# Values of outward shift of the neighbours, defect formation energy, maximum shift of a host atom and maximum gap near the Fermi level obtained for arsenic vacancies

The following table contains the outward shift of the neighbours, defect formation energy, maximum shift of a host atom and maximum gap near the Fermi level of 10 arsenic vacancies. These values were obtained by calculation with LDA, run in GPAW 26.7.0.

```
crystal	crystal structure	defect	mean outward shift of neighbours (Å)	defect formation energy (eV)	max. shift of a host atom (Å)	max. gap near the Fermi level (eV)
GaIn2As3	I-4m2	As vacancy (next to 2 Ga and 2 In), cell of 29 atoms	-0.25	2.66	0.612	0.482
Al3Ga4As7	Cm	As vacancy (site 7 of 7), cell of 27 atoms	-0.26	3.28	0.595	0.310
GaBSbAs	R3m	As vacancy, cell of 27 atoms	0.16	2.52	0.541	0.490
AlGa4As5	Cm	As vacancy (site 5 of 5), cell of 29 atoms	-0.29	3.47	0.536	0.456
AlBAs2	R3m	As vacancy (next to 1 B), cell of 27 atoms	0.17	1.44	0.472	0.499
GaAlAs2	Cm	As vacancy (site 1 of 4), cell of 35 atoms	-0.28	3.47	0.465	0.284
Al6As5P	P3m1	As vacancy (site 1 of 5), cell of 35 atoms	-0.30	3.91	0.450	0.642
As2Se3	–	As vacancy (3-fold site), sheet, cell of 29 atoms	0.16	1.79	0.392	0.693
InAs	zinc blende	As vacancy, cell of 31 atoms	-0.33	2.68	0.329	0.308
GaAs	zinc blende	As vacancy, cell of 31 atoms	-0.27	3.41	0.271	0.430
```

The largest outward shift of the neighbours in the table was that of the As vacancy in AlBAs2 (0.17 Å), and the smallest was that of the As vacancy in InAs (−0.33 Å). The defect formation energy and the outward shift of the neighbours generally moved in opposite directions: a higher defect formation energy mostly went with a smaller outward shift of the neighbours. One exception was the As vacancy in GaAlAs2, whose defect formation energy of 3.47 eV was higher than the 2.68 eV of the As vacancy in InAs, while its outward shift of the neighbours, −0.28 Å, was larger than that of the As vacancy in InAs, −0.33 Å. Defect energies were computed for neutral defects, with atoms exchanged against the pure elements.